## Table of elastic constant C44, formation energy and elastic constant C12: crystals that contain iridium

We calculated elastic constant C44, formation energy and elastic constant C12 for 14 crystals that contain iridium with PET-OMAD-S, running UPET. The values follow.

| crystal | C44 (GPa) | formation energy (eV/atom) | C12 (GPa) |
|---|---|---|---|
| Pt6RhIr (P-6m2) | 33.1 | 0.09 | 233 |
| Li2CdIr (F-43m) | 45.9 | -0.04 | 86 |
| Ga2CuIr (Heusler) | 51.5 | -0.20 | 171 |
| Al3Cu3Ir2 (P3m1) | 18.7 | -0.34 | 115 |
| Al6Cu3Ir (P3m1) | 58.9 | -0.38 | 84 |
| Li2GaIr (F-43m) | 69.6 | -0.39 | 91 |
| CaIr2 (cubic Laves) | 74.5 | -0.41 | 134 |
| Li3Zr2Ir3B (R3m) | 36.9 | -0.41 | 129 |
| Ga2IrRu (Heusler) | 97.6 | -0.42 | 158 |
| TiAlAgIr (F-43m) | 79.2 | -0.52 | 165 |
| ZrIr3 (Cu3Au type) | 189.4 | -0.74 | 192 |
| HfIrSb (half-Heusler) | 61.0 | -0.90 | 132 |
| AlIr (CsCl type) | 131.0 | -0.92 | 166 |
| HfAlIrRu (F-43m) | 112.8 | -0.93 | 140 |

Crystals with a higher formation energy mostly have a lower elastic constant C44. An exception is Ga2IrRu. Its formation energy, -0.42 eV/atom, is higher than that of HfIrSb, -0.90 eV/atom, but its elastic constant C44, 97.6 GPa, is higher than the 61.0 GPa of HfIrSb.